Below are the maximum shift of a host atom and outward shift of the neighbours of 14 oxygen vacancies in crystals that contain oxygen. The values come from MACE-MPA-0+D3(BJ) calculations done in MACE, not from measurement.

```json
[
  {"crystal": "Mg2ZnO3", "crystal structure": "P-3m1", "defect": "O vacancy (next to 6 Mg), cell of 23 atoms", "max. shift of a host atom (Å)": 0.0, "mean outward shift of neighbours (Å)": 0.007},
  {"crystal": "ThO2", "crystal structure": "Pnma", "defect": "O vacancy (3-fold site), cell of 23 atoms", "max. shift of a host atom (Å)": 0.1, "mean outward shift of neighbours (Å)": 0.060},
  {"crystal": "La3NbO7", "crystal structure": "Cmcm", "defect": "O vacancy (next to 2 Nb), cell of 43 atoms", "max. shift of a host atom (Å)": 0.1, "mean outward shift of neighbours (Å)": -0.061},
  {"crystal": "Li3BrO", "crystal structure": "Pm-3m", "defect": "O vacancy, cell of 39 atoms", "max. shift of a host atom (Å)": 0.2, "mean outward shift of neighbours (Å)": 0.156},
  {"crystal": "Y2Hf2O7", "crystal structure": "C2/m", "defect": "O vacancy (4-fold site), cell of 32 atoms", "max. shift of a host atom (Å)": 0.2, "mean outward shift of neighbours (Å)": 0.104},
  {"crystal": "Cs3ScV2O8", "crystal structure": "P-3m1", "defect": "O vacancy (2-fold site), cell of 27 atoms", "max. shift of a host atom (Å)": 0.2, "mean outward shift of neighbours (Å)": 0.250},
  {"crystal": "LiInO2", "crystal structure": "I4_1/amd", "defect": "O vacancy, +1.2% biaxial strain in the (001) plane, cell of 31 atoms", "max. shift of a host atom (Å)": 0.3, "mean outward shift of neighbours (Å)": 0.058},
  {"crystal": "Al2O3", "crystal structure": "C2/m", "defect": "O vacancy (site 2 of 3), cell of 29 atoms", "max. shift of a host atom (Å)": 0.3, "mean outward shift of neighbours (Å)": -0.031},
  {"crystal": "Bi2SeO5", "crystal structure": "Aem2", "defect": "O vacancy (site 4 of 6), cell of 31 atoms", "max. shift of a host atom (Å)": 0.3, "mean outward shift of neighbours (Å)": -0.056},
  {"crystal": "TiSnPb2O6", "crystal structure": "Amm2", "defect": "O vacancy (site 4 of 5), cell of 29 atoms", "max. shift of a host atom (Å)": 0.4, "mean outward shift of neighbours (Å)": -0.353},
  {"crystal": "Mg3ZnO4", "crystal structure": "Pmm2", "defect": "O vacancy (site 2 of 4), +0.75% biaxial strain in the (010) plane, cell of 31 atoms", "max. shift of a host atom (Å)": 0.4, "mean outward shift of neighbours (Å)": -0.085},
  {"crystal": "TaSbO5", "crystal structure": "Amm2", "defect": "O vacancy (next to 2 Sb), cell of 27 atoms", "max. shift of a host atom (Å)": 0.4, "mean outward shift of neighbours (Å)": 0.080},
  {"crystal": "KCoO2", "crystal structure": "I-42d", "defect": "O vacancy, cell of 31 atoms", "max. shift of a host atom (Å)": 0.5, "mean outward shift of neighbours (Å)": 0.254},
  {"crystal": "B2O3", "crystal structure": "P3_121", "defect": "O vacancy (site 1 of 2), cell of 44 atoms", "max. shift of a host atom (Å)": 0.6, "mean outward shift of neighbours (Å)": -0.286}
]
```

No clear tendency links the outward shift of the neighbours to the maximum shift of a host atom in this table. The outward shift of the neighbours ranges from -0.353 Å for the O vacancy in TiSnPb2O6 to 0.254 Å for the O vacancy in KCoO2.